# Calculated density of states near the Fermi level and volume per atom of crystals of space group P3m1 that contain carbon

The table below holds 8 crystals of space group P3m1 that contain carbon. Its columns give the density of states near the Fermi level and volume per atom. The values come from calculations with r2SCAN in VASP 6.6.1. Mean atomic mass needs no calculation of the crystal. The formula fixes it.

| crystal | DOS within 0.2 eV of the Fermi level (states/eV per atom) | volume per atom (Å³) | mean atomic mass (u) |
|---|---|---|---|
| TiNbC | 0.9 | 13.5 | 50.9 |
| V4CN3 | 0.7 | 10.8 | 32.2 |
| TiTa3C2 | 0.5 | 13.7 | 102.5 |
| Ti3TaAl2C2 | 0.3 | 13.9 | 50.3 |
| NbVSi3C5 | 0.3 | 11.3 | 28.8 |
| VBC2 | 0.3 | 9.1 | 21.4 |
| WGeC2 | 0.2 | 12.6 | 70.1 |
| Ge5C | 0.1 | 19.2 | 62.5 |

Crystals with a higher mean atomic mass mostly have a larger volume per atom as well. This is a tendency, not a strict rule. One exception is WGeC2 against Ti3TaAl2C2. WGeC2 has the higher mean atomic mass (70.1 u against 50.3 u). Yet its volume per atom is smaller: 12.6 Å³ against 13.9 Å³.

We see the same break with TiTa3C2 and Ge5C. For TiTa3C2, the mean atomic mass is 102.5 u. For Ge5C, it is 62.5 u. So TiTa3C2 has the higher mean atomic mass of the two. Still, its volume per atom is smaller: 13.7 Å³ for TiTa3C2 and 19.2 Å³ for Ge5C. The volume per atom is largest for Ge5C (19.2 Å³). It is smallest for VBC2 (9.1 Å³).